We calculated density and lattice parameter a for 6 crystals of space group P2_13 with TPSS, using VASP 6.6.1, and put the results in the table below. Just to be clear, the mean atomic mass comes from the formula, not from the calculations.

```
crystal,density (g/cm³),mean atomic mass (u),a (Å)
FeSi,6.51,42,4.41
RuSi,8.25,65,4.70
BeAu,13.23,103,4.69
MgPt,11.21,110,5.07
AlPt,12.58,111,4.89
ZnPt,14.91,130,4.88
```

Of all the crystals listed, ZnPt comes out with the highest density, 14.91 g/cm³, while FeSi has the lowest, 6.51 g/cm³. There's a general trend here: the higher the density, the higher the mean atomic mass, more or less.

BeAu and MgPt don't follow the trend. The density of BeAu is 13.23 g/cm³, that of MgPt 11.21 g/cm³, yet BeAu has the lower mean atomic mass: 103 u against 110 u. The volume per atom is 16.3 Å³ for MgPt and 12.9 Å³ for BeAu. Since density is mean atomic mass divided by volume per atom, the larger volume makes MgPt less dense, heavier atoms and all. The 3 crystals that contain platinum have a mean density of 12.90 g/cm³, the rest 9.33 g/cm³.